The following table contains the ionisation energy, electron affinity and minimum direct gap of 6 films that contain phosphorus. These values were obtained by calculation with HISS, run in the unnamed code. Before these calculations, the structures had been relaxed using HSE06.

<table>
<tr><th>crystal</th><th>crystal structure</th><th>film</th><th>ionisation energy (eV)</th><th>electron affinity (eV)</th><th>minimum direct gap (eV)</th></tr>
<tr><td>Ca2PN3(001)</td><td>Cmce</td><td>11.2 Å</td><td>5.11</td><td>1.177</td><td>3.931</td></tr>
<tr><td>In4AsP3(11-20)</td><td>P3m1</td><td>8.4 Å</td><td>5.97</td><td>3.603</td><td>2.377</td></tr>
<tr><td>Al2Ga3SbP4(11-20)</td><td>R3m</td><td>7.9 Å</td><td>5.71</td><td>3.979</td><td>2.087</td></tr>
<tr><td>Cd2SiSnP4(100)</td><td>I-4</td><td>8.6 Å</td><td>5.58</td><td>3.921</td><td>1.764</td></tr>
<tr><td>MgZn2P2(11-20)</td><td>P-3m1</td><td>9.8 Å</td><td>5.13</td><td>3.603</td><td>1.688</td></tr>
<tr><td>InHgPSe(11-20)</td><td>R3m</td><td>12.6 Å</td><td>6.02</td><td>4.355</td><td>1.666</td></tr>
</table>

The highest ionisation energy in the table was that of InHgPSe(11-20) (6.02 eV), and the lowest was that of Ca2PN3(001) (5.11 eV). The table showed a tendency for the electron affinity to be larger in crystals where the ionisation energy was higher. Compared with Cd2SiSnP4(100), In4AsP3(11-20) had a higher ionisation energy, 5.97 eV against 5.58 eV, and yet a smaller electron affinity, 3.603 eV against 3.921 eV, contrary to the tendency. The crystals Ca2PN3(001) and MgZn2P2(11-20) had nearly the same ionisation energy (5.11 eV and 5.13 eV) but clearly different values of electron affinity (1.177 eV and 3.603 eV).